**Calculated values of Debye temperature, minimum optical phonon frequency and longitudinal speed of sound across crystals of space group I-4**

Using SevenNet 0.13.0 at the SevenNet-l3i5+D3(BJ) level, we calculated the Debye temperature, minimum optical phonon frequency and longitudinal speed of sound of 9 crystals of space group I-4. The results are tabulated below.

```
crystal     elastic Debye temperature (K)  min. optical phonon at Γ (cm⁻¹)  longitudinal speed of sound (km/s)
Zn4SiGeO8                          417.88                             92.9                               6.041
SiGeSn2O8                          435.25                             89.8                               6.241
AlInCu2Te4                         200.84                             50.1                               3.738
HfZn4SiO8                          326.35                             76.0                               5.227
GaCu2BSe4                          258.76                             51.7                               4.239
InCu2BSe4                          234.61                             49.7                               4.136
AlCu2BSe4                          274.62                             50.6                               4.498
ZrHfGe2O8                          530.33                            142.1                               6.863
LiPbBO4                            332.91                            157.9                               4.370
```

At 157.9 cm⁻¹, the minimum optical phonon frequency of LiPbBO4 is the highest in the set. At the other end, InCu2BSe4 has a minimum optical phonon frequency of 49.7 cm⁻¹. The minimum optical phonon frequency and the Debye temperature broadly move together: crystals with a higher minimum optical phonon frequency mostly show a higher Debye temperature. For LiPbBO4 and SiGeSn2O8 the pattern is reversed: LiPbBO4 has the higher minimum optical phonon frequency (157.9 cm⁻¹ vs 89.8 cm⁻¹) but the lower Debye temperature (332.91 K vs 435.25 K).